## Computed mean nearest-neighbour distance, minimum direct gap and lattice parameter c of crystals of space group I-4 that contain selenium

We consider 6 crystals of space group I-4 that contain selenium. Their mean nearest-neighbour distance, minimum direct gap and lattice parameter c were computed in Quantum ESPRESSO at the LDA level and are listed below. The column for mean atomic mass is taken from the formula alone, not from the calculations.

| crystal | mean atomic mass (u) | mean nearest-neighbour distance (Å) | minimum direct gap (eV) | c (Å) |
|---|---|---|---|---|
| Sc2CdSe4 | 74.0 | 2.54 | 2.260 | 11.5337 |
| Ga2CdSe4 | 81.1 | 2.43 | 1.298 | 10.6858 |
| ZnAl2Se4 | 62.2 | 2.39 | 2.186 | 10.7345 |
| AlPSe4 | 62.3 | 2.25 | 1.483 | 9.1556 |
| In2CdSe4 | 94.0 | 2.58 | 0.712 | 11.4002 |
| HgAl2Se4 | 81.5 | 2.42 | 1.421 | 10.6965 |

A trend is visible. Crystals with a larger mean nearest-neighbour distance mostly show a larger lattice parameter c. Not every pair follows this. Ga2CdSe4 has a mean nearest-neighbour distance of 2.43 Å, and ZnAl2Se4 one of 2.39 Å. The lattice parameter c of Ga2CdSe4 is smaller, however, at 10.6858 Å compared with 10.7345 Å. The lattice parameter c reaches its maximum for Sc2CdSe4 and its minimum for AlPSe4. The two values are 11.5337 Å and 9.1556 Å.